Table of maximum zone-centre phonon frequency without LO shift and effective electron mass for crystals of three elements

Using VASP with PBEsol, we calculated the maximum zone-centre phonon frequency without LO shift and effective electron mass of 13 crystals of three elements. Here are the numbers.

```
crystal                    max. phonon at Γ, no LO shift (cm⁻¹)  electron mass (mₑ)
NaMgF3 (Pnma)                                               492               0.536
MgZn3Se4 (I-42m)                                            292               0.116
BaPb2S3 (P-3m1)                                             239               0.232
HfPdSn (half-Heusler)                                       193               0.491
NaCdF3 (cubic perovskite)                                   462               0.464
HfSnO3 (P4mm)                                               583               0.323
MgBeC4 (Cmmm)                                              1956               0.390
NbTlO4 (P2/c)                                               758               0.882
Sc3AlN4 (P-43m)                                             626               0.485
GaHO2 (Pnma)                                               2495               0.293
Si2N2O (Imm2)                                              1064               0.505
Li8SO3 (P-42m)                                              769               0.460
Al2GaSb3 (I-4m2)                                            334               0.070
```

The effective electron mass does not follow the maximum zone-centre phonon frequency without LO shift in any obvious way here. With maximum zone-centre phonon frequencies without LO shift of 758 cm⁻¹ and 769 cm⁻¹, NbTlO4 and Li8SO3 are almost level, but the effective electron mass separates them clearly: 0.882 mₑ against 0.460 mₑ. Looking at the effective electron mass, NbTlO4 comes out on top with 0.882 mₑ, and Al2GaSb3 comes last with 0.070 mₑ.